### Table of formation energy, volume per atom and density for crystals of space group P6_3/mmc

Listed here are the formation energy, volume per atom and density of 7 crystals of space group P6_3/mmc. Each value was computed with optB88-vdW in VASP.

```
crystal,formation energy (eV/atom),volume per atom (Å³),density (g/cm³)
MoN,-0.5941,10.15,8.994
NaB,0.0253,14.94,1.879
Ti3Ga,-0.3216,16.10,5.501
NbMoN2,-0.8763,10.59,8.499
TaMoN2,-0.8418,10.52,12.030
Ti3Pb,-0.0541,18.49,7.875
WN,-0.3725,10.33,15.900
```

Of these crystals, WN has the highest density, at 15.900 g/cm³. NaB has the lowest density, at 1.879 g/cm³. Most pairs of crystals follow one pattern. The one with the larger volume per atom has the lower density. Compare Ti3Pb and NaB. The volume per atom is larger for Ti3Pb (18.49 Å³) than for NaB (14.94 Å³). The density is higher for Ti3Pb (7.875 g/cm³) than for NaB (1.879 g/cm³). The mean atomic mass of Ti3Pb is 88 u. That of NaB is 17 u. This difference makes Ti3Pb denser, even with its larger volume per atom. Density is mean atomic mass over volume per atom.